**Calculated density and volume per atom for crystals that contain copper**

None of the values in this table are measured. The density and volume per atom of these 13 crystals that contain copper come from r2SCAN calculations carried out in GPAW. Unlike the other columns, the mean atomic mass needs no calculation, since the formula alone fixes it.

<table>
<tr><th>crystal</th><th>mean atomic mass (u)</th><th>density (g/cm³)</th><th>volume per atom (Å³)</th></tr>
<tr><td>MgCuO2 (P4/mmm)</td><td>30</td><td>5.36</td><td>9.3</td></tr>
<tr><td>LiNi3Cu3Ge (Amm2)</td><td>56</td><td>8.18</td><td>11.3</td></tr>
<tr><td>NbCu5 (P6_322)</td><td>68</td><td>8.87</td><td>12.8</td></tr>
<tr><td>BaLaCuBO5 (P4bm)</td><td>48</td><td>6.07</td><td>13.1</td></tr>
<tr><td>NiCu2 (fluorite)</td><td>62</td><td>7.74</td><td>13.3</td></tr>
<tr><td>Ti2TaNbCu2Ru2 (Pmm2)</td><td>87</td><td>9.71</td><td>14.9</td></tr>
<tr><td>GaCuS2 (P4/mmm)</td><td>49</td><td>5.20</td><td>15.8</td></tr>
<tr><td>AlCuSe2 (Pmn2_1)</td><td>62</td><td>4.70</td><td>21.9</td></tr>
<tr><td>GaCuHg2S4 (I-4)</td><td>83</td><td>6.19</td><td>22.2</td></tr>
<tr><td>Cu3SbTe4 (Fmm2)</td><td>103</td><td>6.14</td><td>27.8</td></tr>
<tr><td>Cu2SnTe3 (Imm2)</td><td>105</td><td>6.08</td><td>28.6</td></tr>
<tr><td>Cu2HgSnTe4 (Fmm2)</td><td>120</td><td>6.56</td><td>30.3</td></tr>
<tr><td>Cu2HgI4 (I-42m)</td><td>119</td><td>5.86</td><td>33.8</td></tr>
</table>

As a rule, the crystals with a higher mean atomic mass also have a larger volume per atom, though the rule is not strict. NbCu5 and GaCuS2 run against this: NbCu5 has the higher mean atomic mass (68 u against 49 u), yet its volume per atom is smaller (12.8 Å³ against 15.8 Å³). The same thing happens for LiNi3Cu3Ge and BaLaCuBO5. Although LiNi3Cu3Ge has the higher mean atomic mass of the two (56 u compared with 48 u), its volume per atom (11.3 Å³) is smaller than that of BaLaCuBO5 (13.1 Å³). The volume per atom runs from 9.3 Å³ for MgCuO2 up to 33.8 Å³ for Cu2HgI4.